Crystals that contain yttrium compared by band gap, effective hole mass and effective electron mass

The table lists the band gap, effective hole mass and effective electron mass of 10 crystals that contain yttrium, calculated with mBJ in VASP 6.6.1. All structures were relaxed with PBEsol before these calculations. The mean atomic mass does not come from the calculations. It follows from the formula.

<table>
<tr><th>crystal</th><th>band gap (eV)</th><th>hole mass (mₑ)</th><th>mean atomic mass (u)</th><th>electron mass (mₑ)</th></tr>
<tr><td>Y2TeSe2 (I-4m2)</td><td>0.945</td><td>1.15</td><td>92.7</td><td>0.313</td></tr>
<tr><td>YSc2GaN4 (I4/mmm)</td><td>1.476</td><td>0.49</td><td>38.1</td><td>0.434</td></tr>
<tr><td>YScAl2N4 (Cmmm)</td><td>1.733</td><td>0.37</td><td>30.5</td><td>0.366</td></tr>
<tr><td>YAlInN3 (P3m1)</td><td>2.508</td><td>0.82</td><td>45.5</td><td>0.556</td></tr>
<tr><td>Y2Al3GaN6 (Cm)</td><td>3.440</td><td>1.58</td><td>34.4</td><td>0.384</td></tr>
<tr><td>YScIn2O6 (R3)</td><td>4.683</td><td>1.85</td><td>45.9</td><td>0.460</td></tr>
<tr><td>Y2AlGaO6 (P-6m2)</td><td>5.001</td><td>1.47</td><td>37.1</td><td>0.586</td></tr>
<tr><td>YTaO4 (P2/c)</td><td>5.222</td><td>2.25</td><td>55.6</td><td>1.964</td></tr>
<tr><td>YTaO4 (I4_1/amd)</td><td>5.830</td><td>2.46</td><td>55.6</td><td>1.176</td></tr>
<tr><td>LuYO3 (P3m1)</td><td>6.030</td><td>1.07</td><td>62.4</td><td>1.058</td></tr>
</table>

The effective electron mass peaks at 1.964 mₑ for YTaO4 (P2/c) and bottoms out at 0.313 mₑ for Y2TeSe2. A larger band gap tends to go with a larger effective electron mass. LuYO3 breaks the pattern relative to YTaO4 (P2/c). Its band gap is larger (6.030 eV against 5.222 eV), and still its effective electron mass is smaller (1.058 mₑ against 1.964 mₑ).